For 9 crystals of space group Cm that contain selenium, the density and minimum optical phonon frequency were obtained from PBE calculations carried out in VASP, and the results are compiled below. The mean atomic mass is not a calculated result but follows directly from the chemical formula.

| crystal | density (g/cm³) | mean atomic mass (u) | min. optical phonon at Γ (cm⁻¹) |
|---|---|---|---|
| Mg2Zn2TeSe3 | 4.2 | 68 | 48 |
| LiSbSe2 | 4.8 | 72 | 36 |
| Zn4TeSe3 | 5.2 | 78 | 48 |
| Mg2Cd2TeSe3 | 4.4 | 80 | 36 |
| GeSnSe2 | 5.6 | 87 | 64 |
| Mg2Hg2TeSe3 | 5.6 | 102 | 23 |
| Sb2Te2Se | 5.9 | 116 | 32 |
| Sb4Te5Se | 6.0 | 120 | 33 |
| Bi2Sb2Te3Se3 | 6.4 | 128 | 30 |

In most cases, the mean atomic mass is lower where the minimum optical phonon frequency is higher. An exception is provided by GeSnSe2 and LiSbSe2: GeSnSe2 has the higher minimum optical phonon frequency (64 cm⁻¹ against 36 cm⁻¹), yet its mean atomic mass is higher (87 u against 72 u). A steady decline in minimum optical phonon frequency is observed along the series Mg2Zn2TeSe3 48 cm⁻¹, Mg2Cd2TeSe3 36 cm⁻¹, Mg2Hg2TeSe3 23 cm⁻¹, in which one element is exchanged for successively heavier members of the same group. It is known that PBE tends to give slightly larger volumes than measured, and hence slightly low densities.